# Point defects in crystals that contain lanthanum: maximum gap near the Fermi level, change in volume per atom and distance to the site's neighbours

Below are 15 point defects in crystals that contain lanthanum. The maximum gap near the Fermi level, change in volume per atom and distance to the site's neighbours shown for them are PBEsol results from the unnamed code.

| crystal | crystal structure | defect | max. gap near the Fermi level (eV) | change in volume (%) | mean distance to neighbours (Å) |
|---|---|---|---|---|---|
| CsLaS2 | R-3m | Cd-doped, cell of 28 atoms | 2.232 | -1.92 | 2.79 |
| BaLaAlS4 | P2_1/m | Zr-doped, cell of 28 atoms | 1.395 | -1.85 | 2.65 |
| LaScO3 | Pnma | Bi-doped, cell of 40 atoms | 3.785 | -0.09 | 2.63 |
| Ba2LaNbO6 | C2/m | P-doped, cell of 40 atoms | 1.420 | 3.20 | 2.54 |
| La2Ti2O7 | Cmc2_1 | 7.14% As | 0.318 | 13.25 | 2.53 |
| LaGaSe2O | Pca2_1 | Zn-doped, cell of 40 atoms | 1.421 | -0.70 | 2.44 |
| LaYO3 | P-3m1 | 4.17% F | 3.687 | 0.41 | 2.36 |
| LaN3O6 | R3m | Hf-doped, cell of 50 atoms | 2.010 | -5.54 | 2.29 |
| Ba2LaSbO6 | R-3 | Zn-doped, cell of 40 atoms | 3.182 | -3.17 | 2.20 |
| La2MgHfO6 | P2_1/c | N-doped, cell of 40 atoms | 3.390 | 0.39 | 2.13 |
| LaSc2RuO6 | R3 | N-doped, cell of 40 atoms | 0.790 | 0.13 | 2.06 |
| LaAlO3 | R-3c | Zn-doped, cell of 70 atoms | 3.874 | 0.91 | 2.00 |
| Ba2LaTaO6 | R-3 | Ti-doped, cell of 40 atoms | 3.279 | -0.97 | 1.97 |
| LiLaTi2O6 | Pmm2 | Nb-doped, cell of 40 atoms | 1.964 | 0.82 | 1.97 |
| LaYNb2O8 | C2 | Re-doped, cell of 24 atoms | 2.189 | -0.63 | 1.89 |

In the table, La2Ti2O7 with 7.14% As has the largest change in volume per atom. That value is 13.25 %. At the other end sits Hf-doped LaN3O6, with -5.54 %. For these crystals, the distance to the site's neighbours and the change in volume per atom show no clear link. Compare P-doped Ba2LaNbO6 and La2Ti2O7 with 7.14% As. Their distance to the site's neighbours is nearly the same, 2.54 Å and 2.53 Å. Their change in volume per atom is clearly different, 3.20 % and 13.25 %.